Computed density and minimum direct gap for a set of crystals that contain carbon

Listed below are 11 crystals that contain carbon together with their density and minimum direct gap, as calculated with LDA in SIESTA. LDA usually gives volumes slightly smaller than measured ones, and therefore densities that are slightly too high.

```
crystal	density (g/cm³)	minimum direct gap (eV)
MgSiSeC (R3m)	3.275	0.26
ZrC (zinc blende)	5.428	0.52
VTlC2 (R3m)	8.257	0.63
HfSiC2 (P6_3mc)	7.479	0.99
HfSiC2 (R3m)	7.523	1.17
SiGe2C3 (P3m1)	5.019	2.28
Si2CN4 (P2_1/m)	3.320	2.42
KC (I4_1/acd)	1.752	3.26
KC (Immm)	1.762	3.36
SiC (wurtzite)	3.251	3.89
CaCN2 (R-3m)	2.407	4.12
```

Of the crystals in the table, VTlC2 has the highest density, at 8.257 g/cm³, and KC (I4_1/acd) the lowest, at 1.752 g/cm³. The minimum direct gap and the density broadly run against each other: where the minimum direct gap is larger, the density is usually lower. The tendency breaks down for HfSiC2 (R3m) and MgSiSeC: HfSiC2 (R3m) has the larger minimum direct gap of the two (1.17 eV against 0.26 eV), yet its density (7.523 g/cm³) is higher than that of MgSiSeC (3.275 g/cm³).